Calculated Poisson's ratio and Young's modulus for crystals that contain magnesium

We ran PET-OMAD-S calculations in UPET 0.3.1 for 12 crystals that contain magnesium. The table shows the resulting Poisson's ratio and Young's modulus.

| crystal | structure | Poisson's ratio | Young's modulus (GPa) |
|---|---|---|---|
| Li3Mg | Fm-3m | 0.3359 | 18.33 |
| MgTl | CsCl type | 0.3748 | 28.74 |
| MgAg2SnTe3S | Cc | 0.3461 | 34.54 |
| Mg2Hg2SeS3 | P3m1 | 0.3779 | 39.51 |
| MgCdSeS | Cm | 0.3682 | 41.32 |
| MgZn3Te4 | P-43m | 0.3075 | 51.51 |
| Mg3Zn4HgS8 | R3m | 0.3409 | 61.85 |
| Mg2ZnAg | Heusler | 0.3242 | 64.88 |
| Ba2Mg4BiAs3 | Cm | 0.2255 | 68.62 |
| MgSiSe3 | R-3 | 0.2982 | 81.43 |
| Mg2NiAgSb2 | P-4m2 | 0.2902 | 90.44 |
| CaMgGe2O6 | R-3 | 0.2544 | 164.46 |

On the whole, the Young's modulus is lower in crystals whose Poisson's ratio is higher. An example against the trend: Mg2Hg2SeS3 has a Poisson's ratio of 0.3779, Li3Mg one of 0.3359. The Young's modulus of Mg2Hg2SeS3 is 39.51 GPa, which is higher than 18.33 GPa for Li3Mg. The tendency also fails for Mg2NiAgSb2 and Ba2Mg4BiAs3. Mg2NiAgSb2 has a higher Poisson's ratio than Ba2Mg4BiAs3 (0.2902 vs. 0.2255). Its Young's modulus, however, is higher than that of Ba2Mg4BiAs3 (90.44 GPa vs. 68.62 GPa). Mg2Hg2SeS3 has the highest Poisson's ratio here (0.3779). Ba2Mg4BiAs3 has the lowest (0.2255). The mean Poisson's ratio is 0.3583 for the 4 crystals that contain sulfur. It is 0.3013 for all other entries.